Listed are 13 crystals that contain iron with their degree of spin polarisation near the Fermi level, net spin moment per atom and Fermi velocity, as calculated with LDA in GPAW 26.7.0. The crystal structures were relaxed beforehand with PBE.

```json
[
  {"crystal": "FePt", "structure": "P4/mmm", "degree of spin polarisation (%)": 38.94, "net moment per atom (μB)": 1.615, "mean Fermi velocity (×10⁵ m/s)": 4.817},
  {"crystal": "BeFeNi2", "structure": "P4/mmm", "degree of spin polarisation (%)": 27.65, "net moment per atom (μB)": 0.755, "mean Fermi velocity (×10⁵ m/s)": 3.863},
  {"crystal": "FeCo", "structure": "CsCl type", "degree of spin polarisation (%)": 66.28, "net moment per atom (μB)": 2.201, "mean Fermi velocity (×10⁵ m/s)": 3.464},
  {"crystal": "FeNi", "structure": "R-3m", "degree of spin polarisation (%)": 47.61, "net moment per atom (μB)": 1.551, "mean Fermi velocity (×10⁵ m/s)": 3.304},
  {"crystal": "FeCo2Pd", "structure": "P4mm", "degree of spin polarisation (%)": 60.38, "net moment per atom (μB)": 1.595, "mean Fermi velocity (×10⁵ m/s)": 3.248},
  {"crystal": "AlFe", "structure": "CsCl type", "degree of spin polarisation (%)": 69.38, "net moment per atom (μB)": 0.332, "mean Fermi velocity (×10⁵ m/s)": 3.106},
  {"crystal": "Fe2NiPt", "structure": "P2/m", "degree of spin polarisation (%)": 49.56, "net moment per atom (μB)": 1.569, "mean Fermi velocity (×10⁵ m/s)": 3.052},
  {"crystal": "Fe3Co", "structure": "P4/mmm", "degree of spin polarisation (%)": 3.07, "net moment per atom (μB)": 2.282, "mean Fermi velocity (×10⁵ m/s)": 3.048},
  {"crystal": "Fe2CoPt", "structure": "P2/m", "degree of spin polarisation (%)": 58.43, "net moment per atom (μB)": 1.831, "mean Fermi velocity (×10⁵ m/s)": 2.558},
  {"crystal": "FeGe", "structure": "NiAs type", "degree of spin polarisation (%)": 22.97, "net moment per atom (μB)": 0.734, "mean Fermi velocity (×10⁵ m/s)": 2.432},
  {"crystal": "MnFe3", "structure": "P4/mmm", "degree of spin polarisation (%)": 47.81, "net moment per atom (μB)": 1.809, "mean Fermi velocity (×10⁵ m/s)": 2.363},
  {"crystal": "FeNi", "structure": "CsCl type", "degree of spin polarisation (%)": 82.58, "net moment per atom (μB)": 1.707, "mean Fermi velocity (×10⁵ m/s)": 2.263},
  {"crystal": "FeCoB2", "structure": "Amm2", "degree of spin polarisation (%)": 31.95, "net moment per atom (μB)": 0.181, "mean Fermi velocity (×10⁵ m/s)": 1.996}
]
```

The highest Fermi velocity is found for FePt and the lowest Fermi velocity for FeCoB2, at 4.817 ×10⁵ m/s and 1.996 ×10⁵ m/s. No clear link between the net spin moment per atom and the Fermi velocity appears here. FePt and FeCo2Pd have nearly the same net spin moment per atom (1.615 μB and 1.595 μB) but clearly different Fermi velocity (4.817 ×10⁵ m/s and 3.248 ×10⁵ m/s).